Calculated volume per atom, density of states near the Fermi level and formation energy of crystals of three elements

For this part of the work we calculated the volume per atom, density of states near the Fermi level and formation energy of 13 crystals of three elements, using rev-vdW-DF2 as implemented in VASP 6.6.1, and the results are collected in the table below. Unlike the other columns, the mean atomic mass was not calculated but taken from the formula of each crystal.

| crystal | structure | volume per atom (Å³) | mean atomic mass (u) | DOS within 0.2 eV of the Fermi level (states/eV per atom) | formation energy (eV/atom) |
|---|---|---|---|---|---|
| Sn2Te3S | P3m1 | 29.970 | 108.7 | 0.53 | -0.10 |
| Ga2SbCl | P-6m2 | 28.599 | 74.2 | 0.25 | -0.26 |
| ReSnTe4 | P2/m | 28.129 | 135.9 | 0.49 | 0.03 |
| HfWTe4 | P2/m | 27.041 | 145.5 | 0.62 | -0.30 |
| TiCrTe4 | C2/m | 25.980 | 101.7 | 0.41 | -0.42 |
| MoPI | P6_3mc | 20.730 | 84.6 | 0.29 | -0.14 |
| PtReSe4 | P2/m | 20.693 | 116.2 | 0.59 | -0.14 |
| PdAs2S6 | C2/m | 19.791 | 49.8 | 0.27 | -0.13 |
| PtWS4 | P2/m | 18.903 | 84.5 | 0.47 | -0.43 |
| TiTaS4 | P-3m1 | 18.867 | 59.5 | 0.37 | -1.33 |
| Ta2GaC | R3m | 14.190 | 110.9 | 0.35 | -0.55 |
| NiBN2 | P-6m2 | 11.265 | 24.4 | 0.43 | 0.25 |
| SnB4C2 | R3m | 9.417 | 26.6 | 0.17 | 0.77 |

Of all the entries, HfWTe4 shows the highest density of states near the Fermi level, namely 0.62 states/eV per atom, and SnB4C2 the lowest, namely 0.17 states/eV per atom. The table suggests that a higher mean atomic mass goes, more often than not, with a higher density of states near the Fermi level.

This tendency does not hold everywhere. Ga2SbCl has a higher mean atomic mass than NiBN2 (74.2 u against 24.4 u), yet its density of states near the Fermi level of 0.25 states/eV per atom is lower than the 0.43 states/eV per atom of NiBN2. For the rest of the table the mean density of states near the Fermi level is 0.35 states/eV per atom, whereas for the 4 crystals that contain tellurium it is 0.51 states/eV per atom.